The following table reports the Poisson's ratio and volume per atom of 7 crystals with the fcc structure. All values were computed at the WC level with SIESTA 5.4.2.

| crystal | Poisson's ratio | volume per atom (Å³) |
|---|---|---|
| Co | 0.3063 | 10.48 |
| Ni | 0.3075 | 10.48 |
| Cu | 0.3566 | 11.21 |
| Ag | 0.3661 | 16.87 |
| Pd | 0.3781 | 14.58 |
| Ti | 0.3881 | 16.74 |
| Au | 0.4273 | 17.41 |

There is a tendency for the volume per atom to increase along with the Poisson's ratio: crystals with a higher Poisson's ratio mostly have a larger volume per atom. Not all crystals follow this pattern. The Poisson's ratio is higher for Pd (0.3781) than for Ag (0.3661), whereas the volume per atom of Pd (14.58 Å³) is smaller than that of Ag (16.87 Å³).